**Calculated defect formation energy and density of states near the Fermi level of point defects in crystals that contain bismuth**

The table below lists the defect formation energy and density of states near the Fermi level of 10 point defects in crystals that contain bismuth, as calculated with r2SCAN in GPAW.

```
crystal,crystal structure,defect,defect formation energy (eV),DOS within 0.4 eV of the Fermi level (states/eV per atom)
Nb3Bi,Pm-3n,"Bi vacancy, cell of 31 atoms",4.48,0.869
TaBiSN2,P-6m2,"Bi vacancy, cell of 29 atoms",1.75,0.290
Bi2TeO2,I4/mmm,"Te-on-Bi antisite, cell of 25 atoms",2.00,0.122
Ga6Bi5Sb,Pmm2,"Ga vacancy (site 4 of 4), cell of 23 atoms",1.39,0.337
PtBiTe,P2_13,"Bi-on-Pt antisite, cell of 24 atoms",2.23,0.376
AlPd6BBi,P-6,"B interstitial, cell of 28 atoms",0.44,0.264
Al4Bi2SbP,P3m1,"P vacancy, cell of 31 atoms",3.54,0.138
Ga2InBi2Sb,P3m1,"Sb vacancy, cell of 23 atoms",2.51,0.214
CoBi,NiAs type,"Bi vacancy, cell of 31 atoms",3.51,0.991
Rh2Bi,antifluorite,"Rh interstitial, cell of 25 atoms",0.24,0.494
```

Within this set of crystals, the defect formation energy does not depend on the density of states near the Fermi level in any evident manner. The defect energies are for neutral defects, where atoms are exchanged with the pure elements.